The table lists the maximum atomic spin moment and surface energy of 20 films that contain copper, calculated with PBE in GPAW.

| crystal | crystal structure | film | max. spin moment of an atom (μB) | surface energy (J/m²) |
|---|---|---|---|---|
| CrCuAsBr(11-20) | R3m | 5.6 Å | 3.398 | 0.283 |
| Fe2NiCu(110) | P4/mmm | 7.1 Å | 2.881 | 2.025 |
| FeCu3(110) | P4/mmm | 5.4 Å | 2.876 | 1.656 |
| Fe2CoCu(110) | Pmmm | 6.2 Å | 2.721 | 1.995 |
| FeCuSe2(11-20) | P3m1 | 3.9 Å | 2.691 | 0.300 |
| Fe2CuAuBi2(001) | P-4m2 | 22.7 Å | 2.679 | 0.449 |
| CoNiCu(11-20) | P3m1 | 3.8 Å | 1.925 | 2.055 |
| CoCuAg(010) | P2_1/m | 6.7 Å | 1.868 | 1.466 |
| Co3Cu(111) | Cu3Au type | 4.1 Å | 1.842 | 1.791 |
| Co2Cu(001) | P2/m | 18.5 Å | 1.765 | 1.601 |
| CoCu2(001) | I4/mmm | 11.2 Å | 1.679 | 1.502 |
| CoCu3(110) | Fm-3m | 4.1 Å | 1.641 | 1.426 |
| AlCoCu(11-20) | P3m1 | 6.7 Å | 1.572 | 1.637 |
| NiCuRu(110) | I4mm | 7.3 Å | 0.922 | 2.180 |
| CeCuBi(110) | half-Heusler | 4.8 Å | 0.792 | 0.795 |
| CeCuAgGe2(100) | I-4m2 | 4.2 Å | 0.699 | 1.079 |
| Al2CoCu(110) | P4/mmm | 10.2 Å | 0.609 | 1.524 |
| Ni2Cu3(001) | C2/m | 4.0 Å | 0.395 | 2.260 |
| MgCu2O3(100) | Pmmn | 8.1 Å | 0.002 | 0.691 |
| CuRh2(101) | I4/mcm | 7.3 Å | 0.000 | 1.181 |

Values of the maximum atomic spin moment lie between 0.000 μB, for CuRh2(101), and 3.398 μB, for CrCuAsBr(11-20). No systematic trend connects the surface energy with the maximum atomic spin moment in the table.